**A table of crystals that contain nitrogen with volume per atom and formation energy**

The volume per atom and formation energy below are computed values. We got them with PBE in GPAW, for 15 crystals that contain nitrogen.

| crystal | structure | volume per atom (Å³) | formation energy (eV/atom) |
|---|---|---|---|
| AlB5N6 | P3m1 | 6.714 | −0.96 |
| B3P2N | Imm2 | 9.704 | −0.35 |
| TiNbVN3 | Imm2 | 9.775 | −1.21 |
| AlB2N3 | R32 | 9.871 | −0.74 |
| HfTiWN3 | P3m1 | 10.523 | −1.05 |
| Nb3MoN4 | Pm-3m | 10.584 | −0.76 |
| TiInN2 | C2/m | 11.477 | −0.43 |
| Ga3AlN4 | Amm2 | 11.803 | −0.62 |
| Ge3Sn3N8 | R-3m | 11.896 | 0.20 |
| Hf4CN3 | Pm-3m | 11.975 | −1.55 |
| Zr3Sn3N8 | Imm2 | 13.672 | −0.58 |
| Zr4AlN3 | P6_3/mmc | 14.220 | −1.46 |
| Al2PN | R3m | 15.358 | −0.64 |
| Al4AsP2N | Pm | 18.499 | −0.53 |
| AlIn2As2N | I-4m2 | 22.440 | −0.08 |

For the volume per atom, the two ends are AlIn2As2N at 22.440 Å³ and AlB5N6 at 6.714 Å³. Compare the formation energy with the volume per atom. There's no clear pattern in this table. Split the table. The 3 crystals that contain boron have a mean volume per atom of 8.763 Å³. The others have 13.518 Å³.